**Maximum gap near the Fermi level, maximum atomic spin moment and maximum shift of a host atom for a set of zinc vacancies**

For 14 zinc vacancies, the table shows the maximum gap near the Fermi level, maximum atomic spin moment and maximum shift of a host atom. These were obtained from PBEsol calculations in VASP 6.6.1.

| crystal | crystal structure | defect | max. gap near the Fermi level (eV) | max. spin moment of an atom (μB) | max. shift of a host atom (Å) |
|---|---|---|---|---|---|
| ZnCdGe2O6 | R3 | Zn vacancy, cell of 39 atoms | 2.11 | 0.1 | 0.22 |
| Zn4SiSnO8 | I-4 | Zn vacancy, cell of 27 atoms | 1.80 | 0.3 | 0.22 |
| Mg4ZnO5 | R-3m | Zn vacancy, cell of 39 atoms | 3.67 | 0.2 | 0.10 |
| MgZn2O3 | I-4m2 | Zn vacancy, cell of 29 atoms | 1.65 | 0.3 | 0.26 |
| Zn2SnO4 | spinel | Zn vacancy, cell of 27 atoms | 0.43 | 0.1 | 0.25 |
| MgZnSn2O6 | R3 | Zn vacancy, cell of 39 atoms | 2.14 | 0.2 | 0.16 |
| MgZnSiO4 | Imma | Zn vacancy, cell of 27 atoms | 3.42 | 0.2 | 0.15 |
| Mg2Zn2CdO5 | Cm | Zn vacancy (site 1 of 2), cell of 29 atoms | 1.33 | 0.3 | 0.29 |
| Mg3Zn4O7 | R3m | Zn vacancy (site 1 of 4), cell of 41 atoms | 1.24 | 0.3 | 0.26 |
| Mg2ZnO3 | Immm | Zn vacancy, +1.5% biaxial strain in the (001) plane, cell of 29 atoms | 3.11 | 0.2 | 0.18 |
| Zn2Sn3O8 | P6_3mc | Zn vacancy (4-fold site), cell of 25 atoms | 1.49 | 0.4 | 0.14 |
| Zn4Si3GeN8 | P1 | Zn vacancy (site 1 of 4), cell of 31 atoms | 2.71 | 0.2 | 0.17 |
| MgZnO2 | R3m | Zn vacancy, cell of 27 atoms | 1.97 | 0.3 | 0.28 |
| MgZn4O5 | Cm | Zn vacancy (site 3 of 4), cell of 29 atoms | 1.31 | 0.2 | 0.24 |

The maximum shift of a host atom of the Zn vacancy in Mg2Zn2CdO5 is 0.29 Å, the largest in the table. The maximum shift of a host atom of the Zn vacancy in Mg4ZnO5 is 0.10 Å, the smallest. Crystals with a larger maximum gap near the Fermi level mostly have a smaller maximum shift of a host atom. There are exceptions. The tendency fails for the Zn vacancy in ZnCdGe2O6 and the Zn vacancy in Zn2Sn3O8. Of the two, the Zn vacancy in ZnCdGe2O6 has the larger maximum gap near the Fermi level, with 2.11 eV against 1.49 eV. But the maximum shift of a host atom of the Zn vacancy in ZnCdGe2O6 is larger: 0.22 Å against 0.14 Å. The same holds for the Zn vacancy in MgZnO2 and the Zn vacancy in MgZn4O5. The maximum gap near the Fermi level of the Zn vacancy in MgZnO2 is 1.97 eV, and that of the Zn vacancy in MgZn4O5 is 1.31 eV. So the Zn vacancy in MgZnO2 has the larger maximum gap near the Fermi level. But the maximum shift of a host atom of the Zn vacancy in MgZnO2 is larger, with 0.28 Å against 0.24 Å.